The table below lists the minimum direct gap and refractive index of 13 crystals of three elements, as calculated with r2SCAN+D4 in the unnamed code.

\begin{tabular}{lrr}
\hline
crystal & minimum direct gap (eV) & long-wavelength refractive index \\
\hline
Li4AsH (I4\_1/a) & 1.8 & 2.466 \\
Li4PH (I4\_1/a) & 2.0 & 2.363 \\
SrCu2O2 (I4\_1/amd) & 2.1 & 2.364 \\
SrZn2O3 (Immm) & 2.6 & 2.034 \\
Li4HN (I4\_1/a) & 2.8 & 2.146 \\
BaSrO4 (Cmmm) & 3.1 & 1.802 \\
SrCa2O3 (Immm) & 3.4 & 1.879 \\
SrSiO3 (cubic perovskite) & 4.6 & 1.915 \\
K4Br3Cl (Im-3m) & 5.0 & 1.639 \\
Rb4Br3Cl (Im-3m) & 5.0 & 1.644 \\
Ca2MgO3 (P-3m1) & 5.2 & 1.858 \\
Cs4Br3Cl (Im-3m) & 5.4 & 1.687 \\
KClO3 (P2\_1/m) & 5.9 & 1.506 \\
\hline
\end{tabular}

The largest minimum direct gap in the table belongs to KClO3, at 5.9 eV, and the smallest to Li4AsH, at 1.8 eV. On the whole, the refractive index is lower where the minimum direct gap is larger, though the tendency is not without exceptions.

An exception is SrSiO3: its minimum direct gap is larger than that of BaSrO4 (4.6 eV against 3.1 eV), yet its refractive index is higher (1.915 against 1.802). Dividing the table into the 4 crystals that contain chlorine and those that do not gives mean minimum direct gap values of 5.3 eV and 3.1 eV respectively.